Point defects in crystals that contain silicon, computed gap between filled and empty levels and distance to the site's neighbours

The table lists the gap between filled and empty levels and distance to the site's neighbours of 7 point defects in crystals that contain silicon, calculated with rVV10 in the unnamed code.

| crystal | crystal structure | defect | gap between filled and empty levels (eV) | mean distance to neighbours (Å) |
|---|---|---|---|---|
| CuSiO3 | Pmma | 12.5% Sn | 0.296 | 1.984 |
| YSiTe3 | P-31m | Cl-doped, cell of 30 atoms | 0.000 | 2.726 |
| SiS2 | Ibam | V-doped, cell of 36 atoms | 0.695 | 2.230 |
| SiBi4Te7 | P-3m1 | 25% Pb | 0.000 | 3.249 |
| InSiTe3 | P-31m | S-doped, cell of 30 atoms | 0.071 | 2.153 |
| SiSnS4 | P-4m2 | As-doped, cell of 24 atoms | 0.000 | 2.424 |
| SiSe2 | Ibam | V-doped, cell of 36 atoms | 0.675 | 2.367 |

The 3 crystals that contain tellurium have a mean gap between filled and empty levels of 0.024 eV, the others one of 0.416 eV. Where the distance to the site's neighbours is larger, the gap between filled and empty levels is usually smaller. V-doped SiS2 runs against this: its distance to the site's neighbours is larger than that of CuSiO3 with 12.5% Sn (2.230 Å against 1.984 Å), yet its gap between filled and empty levels is larger (0.695 eV against 0.296 eV). The same holds for V-doped SiSe2 against S-doped InSiTe3: distance to the site's neighbours 2.367 Å against 2.153 Å, hence larger for V-doped SiSe2, while the gap between filled and empty levels of V-doped SiSe2 (0.675 eV) is larger than the 0.071 eV of S-doped InSiTe3.